We ran r2SCAN+rVV10 calculations in VASP 6.6.1 on 7 crystals of space group I4/mmm that contain sulfur and collected their volume per atom and density in the table below. The mean atomic mass column is taken from the formula, not from any of the runs.

\begin{tabular}{lrrr}
\hline
crystal & volume per atom (Å³) & density (g/cm³) & mean atomic mass (u) \\
\hline
Sn2Pb2Se3S & 27.4 & 7.0 & 115 \\
ZnSn4S5 & 24.0 & 4.9 & 70 \\
Zr2CS2 & 20.8 & 4.1 & 52 \\
Hf2CS2 & 20.3 & 7.1 & 87 \\
Mg8Se5S3 & 19.2 & 3.7 & 43 \\
Sn2CS2 & 18.1 & 5.8 & 63 \\
Ti2CS2 & 17.7 & 3.2 & 34 \\
\hline
\end{tabular}

If you sort by mean atomic mass, you will see the volume per atom climb along with it for most of the crystals, though not for every one. For Hf2CS2 and ZnSn4S5 the rule breaks down. The mean atomic mass is 87 u for Hf2CS2 and 70 u for ZnSn4S5, while the volume per atom is 20.3 Å³ for Hf2CS2 and 24.0 Å³ for ZnSn4S5, so the volume per atom of Hf2CS2 is smaller. Do not expect a clean trend down the group here: in Ti2CS2 17.7 Å³, Zr2CS2 20.8 Å³, Hf2CS2 20.3 Å³ the volume per atom neither rises nor falls throughout. Split the table in two: the 4 crystals that contain carbon average 19.2 Å³ in volume per atom, and the rest average 23.5 Å³. The largest volume per atom belongs to Sn2Pb2Se3S, with 27.4 Å³, and the smallest volume per atom to Ti2CS2, with 17.7 Å³.